Computed lattice parameter c, mean nearest-neighbour distance and lattice parameter b of crystals of space group Fddd that contain silicon

The table lists the lattice parameter c, mean nearest-neighbour distance and lattice parameter b of 6 crystals of space group Fddd that contain silicon, calculated with PBE in CP2K.

| crystal | c (Å) | mean nearest-neighbour distance (Å) | b (Å) |
|---|---|---|---|
| ZrSi2 | 8.9996 | 2.666 | 8.71 |
| HfSi2 | 8.9018 | 2.636 | 8.62 |
| NbSi2 | 8.7056 | 2.563 | 8.49 |
| TaSi2 | 8.6690 | 2.550 | 8.54 |
| TiSi2 | 8.5627 | 2.544 | 8.29 |
| VSi2 | 8.4109 | 2.471 | 8.01 |

The lattice parameter c is largest for ZrSi2 (8.9996 Å) and smallest for VSi2 (8.4109 Å). Mean nearest-neighbour distance and lattice parameter c put the crystals in the same order throughout.